Maximum atomic spin moments for a set of crystals that contain platinum

Calculations with PBE, carried out in VASP, provide the maximum atomic spin moments of the 12 crystals that contain platinum listed in the table below. The mean atomic mass listed in the table is not a result of the calculations but follows directly from the chemical formula.

| crystal | mean atomic mass (u) | max. spin moment of an atom (μB) |
|---|---|---|
| Fe2CoNiPt3Rh (Pmm2) | 115 | 3.09 |
| Cr3PtAsP (Pmc2_1) | 76 | 2.48 |
| HfMnPt (P-62c) | 143 | 3.31 |
| Fe3Ni3Pt (R3m) | 77 | 2.77 |
| FeNi4Pt2 (R-3m) | 97 | 2.87 |
| Ni3Pt (C2/m) | 93 | 0.71 |
| Fe3Ni3Pt2 (P-4m2) | 92 | 2.89 |
| NiPt2Sb2 (Ibam) | 138 | 0.00 |
| NiCu2Pt (Cmmm) | 95 | 0.25 |
| NiAg2Pt (P3m1) | 117 | 0.69 |
| CoPt (P4/nmm) | 127 | 1.85 |
| CoNi5CuPt (I2_12_12_1) | 76 | 1.81 |

The maximum atomic spin moment ranges from 0.00 μB for NiPt2Sb2 to 3.31 μB for HfMnPt. For the crystals considered here, the mean atomic mass and the maximum atomic spin moment vary largely independently of each other.

The present calculations say nothing about whether each crystal can be synthesised, and certain of them exist only on paper.